Crystals of four elements and their effective hole mass, density, formation energy and effective electron mass

The table below lists the effective hole mass, density, formation energy and effective electron mass of 12 crystals of four elements, as calculated with r2SCAN in the unnamed plane-wave code.

```
crystal,structure,hole mass (mₑ),density (g/cm³),formation energy (eV/atom),electron mass (mₑ)
YScAlN3,C2/c,0.44,4.836,-1.640,0.3
CsLiMoS4,F-43m,1.25,2.140,-0.974,3.1
Ga4In4As3P5,Amm2,0.16,4.867,-0.415,0.1
GaInAg2Se4,P222_1,0.21,5.617,-0.535,0.1
CuAg3SO,R3m,0.46,6.066,-0.200,0.5
Al6As3P2N,Cm,0.40,3.273,-0.659,0.2
Zn3CdTe3Se,P3m1,0.31,5.576,-0.579,0.1
Zn3Cd3Se2S4,P3m1,0.41,4.826,-0.846,0.2
Al3AgAs2Se2,P-4m2,0.42,4.332,-0.668,0.2
SiGeSn2O8,C2/m,1.45,6.295,-2.022,0.3
ZrSi4GeN8,Pm,1.31,3.916,-1.048,0.9
LiMg2InS4,I-42m,0.69,2.720,-1.407,0.3
```

CuAg3SO shows the highest formation energy in the table (-0.200 eV/atom), while the lowest belongs to SiGeSn2O8 (-2.022 eV/atom). On the whole, the crystals with the higher formation energy are those with the smaller effective hole mass. CuAg3SO and Al6As3P2N form an exception: with formation energy values of -0.200 eV/atom and -0.659 eV/atom, the effective hole mass of CuAg3SO (0.46 mₑ) is larger than that of Al6As3P2N (0.40 mₑ). Of the crystals in the table, 3 contain silver. Their mean formation energy is -0.468 eV/atom, and that of the others -1.066 eV/atom.